# Indium-doped crystals: substitution energy, change in volume per atom and distance to the site's neighbours

For 7 indium-doped crystals, the table gives the substitution energy, change in volume per atom and distance to the site's neighbours. The calculations used MACE-MPA-0+D3(BJ) as implemented in MACE.

<table>
<tr><th>crystal</th><th>crystal structure</th><th>defect</th><th>substitution energy (eV)</th><th>change in volume (%)</th><th>mean distance to neighbours (Å)</th></tr>
<tr><td>ZnSnTe2</td><td>R3m</td><td>In-doped, cell of 28 atoms</td><td>0.07</td><td>1.5</td><td>2.78</td></tr>
<tr><td>Y2CdS4</td><td>spinel</td><td>In-doped, cell of 28 atoms</td><td>0.44</td><td>-0.6</td><td>2.52</td></tr>
<tr><td>Ga4As3P</td><td>P3m1</td><td>In-doped, cell of 32 atoms</td><td>0.62</td><td>1.5</td><td>2.56</td></tr>
<tr><td>SiGe5</td><td>P3m1</td><td>In-doped, cell of 24 atoms</td><td>0.69</td><td>2.6</td><td>2.58</td></tr>
<tr><td>Al4Ga2P3N3</td><td>P3m1</td><td>In-doped, cell of 48 atoms</td><td>1.37</td><td>0.7</td><td>2.45</td></tr>
<tr><td>Sc3Al2GaN6</td><td>Cm</td><td>In-doped, cell of 24 atoms</td><td>2.98</td><td>6.4</td><td>2.15</td></tr>
<tr><td>MgO</td><td>wurtzite</td><td>In-doped, cell of 36 atoms</td><td>3.38</td><td>2.4</td><td>2.09</td></tr>
</table>

Of all entries, In-doped ZnSnTe2 has the largest distance to the site's neighbours (2.78 Å). In-doped MgO has the smallest (2.09 Å). In general, a larger distance to the site's neighbours goes with a lower substitution energy, with some exceptions. Compare In-doped SiGe5 and In-doped Y2CdS4. The distance to the site's neighbours is 2.58 Å for In-doped SiGe5 and 2.52 Å for In-doped Y2CdS4. The substitution energy of In-doped SiGe5, 0.69 eV, is nevertheless higher than that of In-doped Y2CdS4, 0.44 eV.